Here are 6 crystals of space group Imm2 that contain lead with their lattice parameter a and density. The values come from LDA calculations run in CP2K. The mean atomic mass is simply taken from each formula and isn't part of the calculated results.

```
crystal     mean atomic mass (u)   a (Å)  density (g/cm³)
Si4Ge4PbC                  62.21  3.7125            5.261
ScPb2SbO6                  67.71  5.6881            8.485
Si2Ge3Pb                   80.21  4.0143            5.787
Si3Ge5Pb2                  86.18  4.0440            6.076
SnPb2SeS2                 112.70  4.1222            7.524
Pb5Te2Se2S                148.12  4.3138            8.612
```

ScPb2SbO6 has the largest lattice parameter a in the table at 5.6881 Å, and Si4Ge4PbC the smallest at 3.7125 Å. As a rule, though with exceptions, the lattice parameter a is larger where the density is higher. Pb5Te2Se2S and ScPb2SbO6 go against this. Pb5Te2Se2S has the higher density of the two (8.612 g/cm³ against 8.485 g/cm³), yet its lattice parameter a is smaller: 4.3138 Å against 5.6881 Å. For the 3 crystals that contain germanium, the lattice parameter a averages 3.9236 Å. The others average 4.7080 Å.